### Change in volume per atom and distance to the site's neighbours computed for point defects in crystals that contain gallium

For 11 point defects in crystals that contain gallium, the change in volume per atom and distance to the site's neighbours were calculated with SevenNet-l3i5 in SevenNet and are given in the table.

```
crystal     crystal structure                                                               defect  change in volume (%)  mean distance to neighbours (Å)
Ga4SbP3                 P-43m                                           Se-doped, cell of 32 atoms                  1.58                             2.62
GaCuTe2                 I-42d                                                               10% Ag                  1.21                             2.77
AlGa4Sb5                 Imm2                                                             12.5% Ge                  1.11                             2.72
GaInAsP                  Pmm2                                                               25% Sn                  0.31                             2.64
AlGaNi2               Heusler                                           Zn-doped, cell of 32 atoms                 -0.04                             2.53
Ga4As3P                  Amm2  Se-doped, −1.5% biaxial strain in the (001) plane, cell of 32 atoms                  0.30                             2.54
Ga2In2Sb3P                R3m                                                               25% Pb                  5.72                             2.85
Ga2Se3                     Cc                                                             8.33% Si                  0.13                             2.34
GaN                  wurtzite                                                             5.56% Si                 -1.17                             1.79
GaIn3Te4                I-42m                                           Al-doped, cell of 32 atoms                  0.21                             2.68
SrGa2Te4                 Cccm                                           Ba-doped, cell of 28 atoms                  1.72                             3.61
```

A change in volume per atom of 5.72 % is calculated for Ga2In2Sb3P with 25% Pb, the largest value in the table. The smallest, -1.17 %, belongs to GaN with 5.56% Si. Crystals with a larger change in volume per atom tend to have a larger distance to the site's neighbours as well. An exception is Se-doped Ga4SbP3: its change in volume per atom is larger than that of AlGa4Sb5 with 12.5% Ge (1.58 % against 1.11 %), yet its distance to the site's neighbours is smaller (2.62 Å against 2.72 Å). A mean change in volume per atom of 2.80 % is found for the 3 crystals that contain antimony, compared with 0.33 % for the rest.